Density of states near the Fermi level, change in volume per atom and distance to the site's neighbours of point defects in crystals that contain titanium

The table below lists 12 point defects in crystals that contain titanium with their density of states near the Fermi level, change in volume per atom and distance to the site's neighbours, all of them calculated with rVV10 in the unnamed code.

| crystal | crystal structure | defect | DOS within 0.4 eV of the Fermi level (states/eV per atom) | change in volume (%) | mean distance to neighbours (Å) |
|---|---|---|---|---|---|
| TiTe2 | CdI2 type | In-doped, cell of 27 atoms | 0.58 | 2.844 | 2.9816 |
| TiNbSe | P4/nmm | Br-doped, cell of 24 atoms | 0.67 | 0.660 | 2.7738 |
| TiMoTe4 | P-6m2 | 25% V | 0.41 | -1.116 | 2.7566 |
| TiS2 | CdI2 type | 25% Br | 0.69 | 5.520 | 2.6703 |
| TiVSn2Se8 | Cm | As-doped, cell of 24 atoms | 0.44 | 2.385 | 2.6493 |
| Zr2TiSe4S2 | P3m1 | Nb-doped, cell of 36 atoms | 0.37 | -1.346 | 2.6485 |
| TiMo3Te2Se6 | Imm2 | Br-doped, cell of 24 atoms | 0.38 | -0.526 | 2.6324 |
| TiPt2SnSe8 | P3m1 | Al-doped, cell of 48 atoms | 0.33 | -1.767 | 2.6152 |
| TiMoSe2S2 | P3m1 | As-doped, cell of 24 atoms | 0.43 | 0.254 | 2.5790 |
| TiWMo2Te8 | Imm2 | As-doped, cell of 24 atoms | 0.42 | -0.978 | 2.5424 |
| Ti2Te2C | I4/mmm | P-doped, cell of 25 atoms | 0.64 | -1.266 | 2.4854 |
| TiVP2Te6 | C2 | 25% Se | 0.61 | 1.357 | 2.3767 |

Looking across the table, a higher density of states near the Fermi level tends to come with a larger change in volume per atom. An exception is P-doped Ti2Te2C: its density of states near the Fermi level is higher than that of As-doped TiMoSe2S2 (0.64 states/eV per atom against 0.43 states/eV per atom), yet its change in volume per atom is smaller (-1.266 % against 0.254 %). If you run down the column, TiS2 with 25% Br has the largest change in volume per atom at 5.520 %, and Al-doped TiPt2SnSe8 has the smallest at -1.767 %.